### On the longitudinal speed of sound, density and elastic constant C11 of crystals that contain copper

We calculated the longitudinal speed of sound, density and elastic constant C11 of 17 crystals that contain copper with PBEsol, running GPAW 26.7.0, and the values are set out in the table below.

```
crystal,longitudinal speed of sound (km/s),density (g/cm³),C11 (GPa)
CuIr2 (I4/mcm),4.37,18.42,334
HfCu (CsCl type),3.84,12.26,160
Al2CuIr (P4/mmm),5.44,9.75,263
TaAl2Cu (P4/mmm),5.73,8.48,257
AlCuRu (half-Heusler),5.01,7.18,178
AlNiCu (P3m1),5.79,6.82,230
AlCuAg (half-Heusler),4.12,6.62,116
CuBr (rock salt),3.65,6.46,90
Cu2O (Pn-3m),4.68,6.20,140
AlCd2CuTe4 (I-42m),3.61,5.68,64
In3CuP2Te2 (P-4m2),4.10,5.51,97
InCd2CuS4 (I-42m),4.47,4.87,84
CuInS2 (P-4m2),4.81,4.83,124
Al3Cu (Cu3Au type),6.13,4.04,177
KMnCuS2 (I-4m2),4.17,3.72,92
Mg2ScCuS4 (I-42m),5.65,2.76,78
Li3Cu (Cu3Au type),4.36,2.33,35
```

Among the crystals of the table, CuIr2 had the highest elastic constant C11, at 334 GPa, and Li3Cu the lowest, at 35 GPa. The density and the elastic constant C11 went largely together: a higher density usually came with a higher elastic constant C11. An exception was found in CuBr and Al3Cu. Although the density was higher for CuBr (6.46 g/cm³) than for Al3Cu (4.04 g/cm³), the elastic constant C11 of CuBr was lower: 90 GPa against 177 GPa. It should be kept in mind that some of these crystals existed only on paper, and calculations of this kind did not establish whether each could be made.